### Mean nearest-neighbour distance and energy above the bulk of single layers

Calculations with SevenNet-0+D3(BJ) in SevenNet 0.13.0 gave the mean nearest-neighbour distance and energy above the bulk of 9 single layers. The table below shows the results.

```json
[
  {"crystal": "W2Mo2Se3S5", "mean nearest-neighbour distance (Å)": 2.4347, "energy above the bulk (J/m²)": 0.53},
  {"crystal": "As2S3", "mean nearest-neighbour distance (Å)": 2.3037, "energy above the bulk (J/m²)": 0.41},
  {"crystal": "LuTlAsCl", "mean nearest-neighbour distance (Å)": 2.8310, "energy above the bulk (J/m²)": 0.29},
  {"crystal": "AlAuSe2", "mean nearest-neighbour distance (Å)": 2.4435, "energy above the bulk (J/m²)": 0.49},
  {"crystal": "Zn2PI", "mean nearest-neighbour distance (Å)": 2.4167, "energy above the bulk (J/m²)": 0.28},
  {"crystal": "CuTeBr", "mean nearest-neighbour distance (Å)": 2.4948, "energy above the bulk (J/m²)": 0.42},
  {"crystal": "HfSeS", "mean nearest-neighbour distance (Å)": 2.5860, "energy above the bulk (J/m²)": 0.44},
  {"crystal": "ZrS2", "mean nearest-neighbour distance (Å)": 2.5706, "energy above the bulk (J/m²)": 0.41},
  {"crystal": "W3MoS8", "mean nearest-neighbour distance (Å)": 2.4107, "energy above the bulk (J/m²)": 0.54}
]
```

In this table, the mean nearest-neighbour distance and the energy above the bulk show no clear relation. Zn2PI and W3MoS8 show how the energy above the bulk can differ at a similar mean nearest-neighbour distance. The mean nearest-neighbour distance is 2.4167 Å and 2.4107 Å. The energy above the bulk is 0.28 J/m² and 0.54 J/m².